**Crystals that contain titanium and their density of states near the Fermi level and formation energy**

Listed here are 9 crystals that contain titanium with their density of states near the Fermi level and formation energy, calculated with SCAN in VASP 6.6.1. Some of these crystals exist only on paper. The calculations do not show whether all of them can be made.

| crystal | structure | DOS within 0.2 eV of the Fermi level (states/eV per atom) | formation energy (eV/atom) |
|---|---|---|---|
| Ba2TiNbO6 | P4/mmm | 0.21 | -3.3655 |
| TiNbPb2O6 | P4/mmm | 0.25 | -2.4004 |
| ZrTi2N3 | P-3m1 | 0.36 | -1.9408 |
| Ti2W3N5 | P-6m2 | 0.27 | -0.9316 |
| Ti2AlC | R3m | 0.33 | -0.8011 |
| TiTaVSi6 | P2 | 0.27 | -0.4546 |
| TiAl5Co | P4/mmm | 0.36 | -0.4528 |
| TiAlCoCu | P4mm | 0.62 | -0.4163 |
| TiAl5Cu | P4/mmm | 0.56 | -0.2649 |

Crystals with a higher density of states near the Fermi level mostly have a higher formation energy as well. For ZrTi2N3 and TiTaVSi6 the order is not as expected. ZrTi2N3 has a higher density of states near the Fermi level (0.36 states/eV per atom against 0.27 states/eV per atom) and a lower formation energy (-1.9408 eV/atom against -0.4546 eV/atom).